Listed below are 7 crystals of space group Pmn2_1. For each, the effective electron mass, volume per atom and minimum direct gap were obtained by calculation with r2SCAN+D3(BJ) in VASP.

| crystal | electron mass (mₑ) | volume per atom (Å³) | minimum direct gap (eV) |
|---|---|---|---|
| In2TeSe | 0.112 | 32.9 | 0.73 |
| Bi2Se2ICl | 0.352 | 30.8 | 1.98 |
| BiSbS2I2 | 0.364 | 30.6 | 1.99 |
| Bi2S2ICl | 0.430 | 28.4 | 2.32 |
| Sb4Se3S3 | 0.394 | 26.1 | 1.31 |
| Bi2IClO2 | 0.548 | 22.8 | 2.43 |
| SnO | 0.352 | 19.2 | 2.36 |

The largest volume per atom in the table belongs to In2TeSe, with 32.9 Å³, and the smallest to SnO, with 19.2 Å³. Crystals with a larger volume per atom tend to have a smaller minimum direct gap. The tendency does not hold for BiSbS2I2 and Sb4Se3S3. With a volume per atom of 30.6 Å³, BiSbS2I2 exceeds Sb4Se3S3 (26.1 Å³), but the minimum direct gap of BiSbS2I2, 1.99 eV, is larger than that of Sb4Se3S3, 1.31 eV. The mean volume per atom is 29.9 Å³ over the 3 crystals that contain selenium and 25.2 Å³ over the remaining ones.